Crystals of space group Pmm2: formation energy, density and mean nearest-neighbour distance

Here we collect 8 crystals of space group Pmm2 and list their formation energy, density and mean nearest-neighbour distance. All values were calculated with MACE-MPA-0+D3(BJ), using MACE 0.3.16.

| crystal | formation energy (eV/atom) | density (g/cm³) | mean nearest-neighbour distance (Å) |
|---|---|---|---|
| MgCdI2Br2 | -1.23 | 4.288 | 2.65 |
| BeCd2HgS4 | -0.63 | 5.331 | 2.31 |
| Sc2AlInN4 | -1.29 | 5.515 | 2.16 |
| Mo2SeS3 | -0.92 | 5.552 | 2.43 |
| CdHg3I3Br5 | -0.74 | 5.753 | 2.71 |
| CdHg3I5Br3 | -0.72 | 5.824 | 2.75 |
| BeCd2HgSe4 | -0.49 | 6.149 | 2.44 |
| BeCd2HgTe4 | -0.24 | 6.224 | 2.64 |

A higher density usually goes with a higher formation energy in this table. This is a tendency, and it has exceptions. A counterexample is Mo2SeS3, which has a higher density than BeCd2HgS4 (5.552 g/cm³ against 5.331 g/cm³) and still a formation energy that is lower (-0.92 eV/atom against -0.63 eV/atom). It helps to group the crystals. Those that contain mercury, 5 in all, have a mean density of 5.856 g/cm³, while the others come to 5.118 g/cm³. The density runs from 4.288 g/cm³ for MgCdI2Br2 up to 6.224 g/cm³ for BeCd2HgTe4.

Calculations of this kind do not show whether all of these crystals can be made. Some of them exist only on paper.